# Band gap and effective electron mass for a set of crystals of space group Pm

The table below lists the band gap and effective electron mass of 6 crystals of space group Pm, calculated with LDA in VASP. Mean atomic mass in the table comes from the chemical formula, not from the calculations.

| crystal | band gap (eV) | mean atomic mass (u) | electron mass (mₑ) |
|---|---|---|---|
| MgCd2HgTe4 | 0.5 | 120.0 | 0.05 |
| Mg3Cd4HgTe8 | 0.8 | 109.0 | 0.08 |
| Zn8Cd2Te3Se4S3 | 0.5 | 77.1 | 0.09 |
| Zn3BeCd4S8 | 1.5 | 57.0 | 0.17 |
| Mg2Sc2AlGaO8 | 3.8 | 25.9 | 0.46 |
| HfMoO5 | 0.9 | 50.6 | 0.89 |

As a general tendency, a larger band gap goes with a lower mean atomic mass in this table. One exception: Mg3Cd4HgTe8 has the larger band gap (0.8 eV against 0.5 eV for Zn8Cd2Te3Se4S3), yet its mean atomic mass (109.0 u) is higher than that of Zn8Cd2Te3Se4S3 (77.1 u). The 3 crystals that contain tellurium have a mean band gap of 0.6 eV. The others average 2.1 eV.